# Point defects in crystals that contain oxygen: computed gap between filled and empty levels and defect formation energy

We calculate the gap between filled and empty levels and defect formation energy of 15 point defects in crystals that contain oxygen with PBE, using Quantum ESPRESSO, and collect the results in the table below.

```
crystal	crystal structure	defect	gap between filled and empty levels (eV)	defect formation energy (eV)
MgAl4CdO8	F-43m	O vacancy (next to 3 Al and 1 Cd), cell of 27 atoms	2.049	4.2
TaNbO5	C2/m	Nb-on-Ta antisite, cell of 28 atoms	1.775	0.7
YScTa2O8	P2	O vacancy (next to 1 Ta), cell of 23 atoms	1.062	6.6
InGaZnO4	R3m	In-on-Ga antisite, cell of 28 atoms	1.052	1.2
MgZnSn2O6	R3	Sn-on-Zn antisite, cell of 40 atoms	0.783	1.7
LaAgO2	R-3m	Ag-on-La antisite, cell of 28 atoms	0.710	9.6
Mg2Zn3CdO6	P3m1	Cd-on-Mg antisite (site 1 of 2), cell of 36 atoms	0.653	3.3
FeBiSO2	P4mm	Fe-on-Bi antisite, cell of 30 atoms	0.321	1.3
K3CO3F	R-3c	F vacancy, cell of 31 atoms	0.271	6.4
Sr2PdO3	Immm	Pd interstitial, cell of 31 atoms	0.081	3.2
ZrO2	rutile	Zr vacancy, cell of 23 atoms	0.000	16.5
Li2V3MnO8	R3m	Li vacancy (6-fold site), cell of 27 atoms	0.000	3.1
GaInCu2O4	P-3m1	Cu vacancy, cell of 31 atoms	0.000	1.0
InAgO2	R-3m	F interstitial, cell of 29 atoms	0.000	-1.1
Li2Al3AgO6	C2/m	Li-on-Al antisite (site 1 of 2), cell of 36 atoms	0.000	4.4
```

We find no clear connection between the gap between filled and empty levels and the defect formation energy here. Grouping the 3 crystals that contain indium gives a mean defect formation energy of 0.4 eV. Outside this group the mean is 5.1 eV. Each defect is neutral, and its energy takes the pure elements as the source and sink of the exchanged atoms.